The table below lists the electron affinity, ionisation energy and net spin moment per atom of 8 films with (100) faces, calculated with r2SCAN in the unnamed code. Before these calculations, all structures had already been relaxed with PBEsol.

| crystal | crystal structure | film | electron affinity (eV) | ionisation energy (eV) | net moment per atom (μB) |
|---|---|---|---|---|---|
| TiVO4(100) | P-42_1m | 9.1 Å | 5.45 | 5.772 | 0.167 |
| Li2VAlO4(100) | – | 10 Å, V at the surface | 2.17 | 3.074 | 0.250 |
| TiCrO4(100) | Pmn2_1 | 4.4 Å | 5.06 | 5.394 | 0.333 |
| MgFeF4(100) | – | 10 Å, F at the surface | 4.96 | 5.027 | 0.667 |
| Mg3Fe3H2F10(100) | – | 10 Å, H at the surface | 4.63 | 4.674 | 0.667 |
| GdGa2InO6(100) | – | 13 Å, Gd at the surface | 3.89 | 6.243 | 0.700 |
| MnCoF4(100) | – | 10 Å, F at the surface | 4.95 | 5.017 | 1.322 |
| Mn3Co3Cl2F10(100) | – | 10 Å, Cl at the surface | 5.62 | 5.720 | 1.326 |

The net spin moment per atom was largest for Mn3Co3Cl2F10(100) (1.326 μB) and smallest for TiVO4(100) (0.167 μB). In this table, the net spin moment per atom and the ionisation energy showed no clear relation to each other.